This entry recorded the work function and surface energy of 13 films with (001) faces. All values were calculated at the PBE level with Quantum ESPRESSO 7.5.

```
crystal,crystal structure,film,work function (eV),surface energy (J/m²)
Mg2Zn(001),C2/c,7.5 Å,3.86,0.59
Al4Ni(001),I4/m,3.9 Å,4.15,0.95
CoPdSi2(001),P2_1,9.3 Å,4.73,1.16
Sc2Pt(001),Pnma,12.4 Å,3.11,1.25
Pd2Pt(001),I4/mmm,11.9 Å,5.08,1.57
TaNb2CN2(001),Immm,9.5 Å,3.38,1.65
PdWSi(001),Pnma,7.5 Å,4.59,1.73
IrSi(001),Pnma,6.3 Å,4.83,2.07
RuSi(001),P2_13,11.8 Å,4.65,2.11
Ni2Cu3(001),C2/m,12.0 Å,4.53,2.28
Co2MoB4(001),Immm,12.4 Å,5.01,2.34
Fe(001),bcc,7.1 Å,3.86,2.42
TiCoSi(001),Pnma,13.8 Å,3.74,2.71
```

Between the surface energy and the work function, the table revealed no consistent tendency.